For 9 crystals that contain gold, density, net spin moment per atom and volume per atom were computed. The method was PBEsol, and the program was VASP. The table shows the results. The column for mean atomic mass is not a result of the calculations. It is taken from the formula.

```
crystal             mean atomic mass (u)  density (g/cm³)  net moment per atom (μB)  volume per atom (Å³)
CrAuTe2 (P-3m1)                    126.0             9.28                       0.8                 22.55
EuAg3Au2 (Cmmm)                    144.9            11.89                       1.2                 20.24
Ni2Au (Immm)                       104.8            13.79                       0.3                 12.62
MnAu2Sn (Heusler)                  141.9            13.14                       1.0                 17.93
V2FeAu (P4/mmm)                     88.7            11.01                       0.2                 13.38
Co5Au4Sn3 (P3m1)                   119.9            12.84                       0.4                 15.51
Fe2Ni2AuPt3 (Pmm2)                 126.4            15.61                       1.1                 13.45
MnInNiAu (P4/nmm)                  106.4            11.41                       1.0                 15.48
Mn2InAu (P4/mmm)                   105.4            10.80                       0.0                 16.20
```

CrAuTe2 has the largest volume per atom in the table, 22.55 Å³. The smallest volume per atom belongs to Ni2Au, with 12.62 Å³. Crystals with a larger volume per atom mostly have a higher mean atomic mass as well. Compare Mn2InAu and Fe2Ni2AuPt3. For Mn2InAu, the volume per atom is 16.20 Å³, for Fe2Ni2AuPt3 it is 13.45 Å³. So the volume per atom of Mn2InAu is larger. But the mean atomic mass of Mn2InAu, 105.4 u, is lower than that of Fe2Ni2AuPt3, 126.4 u. A further exception follows. CrAuTe2 has a larger volume per atom than MnAu2Sn (22.55 Å³ against 17.93 Å³). Its mean atomic mass is lower (126.0 u against 141.9 u). The volume per atom is almost equal for V2FeAu (13.38 Å³) and Fe2Ni2AuPt3 (13.45 Å³). The mean atomic mass is not: 88.7 u for V2FeAu, 126.4 u for Fe2Ni2AuPt3.